### Table of band gaps for crystals of space group P-62m

The table lists band gaps for 6 crystals of space group P-62m, calculated with PBEsol in GPAW. The calculations used structures previously relaxed with r2SCAN. Mean atomic mass comes from the formula, not from the calculations.

| crystal | mean atomic mass (u) | band gap (eV) |
|---|---|---|
| LuPtSn | 163 | 0.000 |
| Pt2Si | 139 | 0.000 |
| MgGaAu | 97 | 0.000 |
| K5NaTe3 | 67 | 1.072 |
| K5NaSe3 | 51 | 1.140 |
| K5NaS3 | 35 | 1.399 |

The series K5NaS3 1.399 eV, K5NaSe3 1.140 eV, K5NaTe3 1.072 eV shows the band gap falling steadily down the group. A higher mean atomic mass tends to go with a smaller band gap in this set. Averaged over the 3 crystals that contain potassium, the band gap is 1.204 eV. The remaining entries average 0.000 eV.